The table lists volume per atom, density and formation energy for 7 crystals of space group Pmm2, calculated with PBE in VASP 6.6.1. Unlike the other quantities, the mean atomic mass requires no calculation beyond the formula.

| crystal | volume per atom (Å³) | density (g/cm³) | formation energy (eV/atom) | mean atomic mass (u) |
|---|---|---|---|---|
| Al3InSbAsP2 | 25.011 | 3.8 | −0.360 | 57 |
| TiGeSnC | 19.691 | 5.3 | 0.360 | 63 |
| Cs2TaNbO6 | 18.624 | 5.7 | −2.544 | 64 |
| Co2NiRu | 11.680 | 9.9 | 0.107 | 69 |
| MnFe2Ni3Pd2 | 12.788 | 9.0 | −0.049 | 69 |
| ZrTaC2 | 12.580 | 9.8 | −0.191 | 74 |
| Cu3Pt3SnSb | 16.005 | 13.2 | −0.156 | 127 |

Where the volume per atom is larger, the density is mostly lower. An exception is Cu3Pt3SnSb: its volume per atom is larger than that of ZrTaC2 (16.005 Å³ against 12.580 Å³), but its density is higher (13.2 g/cm³ against 9.8 g/cm³). Density is mean atomic mass over volume per atom. Cu3Pt3SnSb has the larger volume per atom, but its atoms are heavier on average (127 u against 74 u for ZrTaC2), so Cu3Pt3SnSb is denser. The volume per atom is largest for Al3InSbAsP2 (25.011 Å³) and smallest for Co2NiRu (11.680 Å³).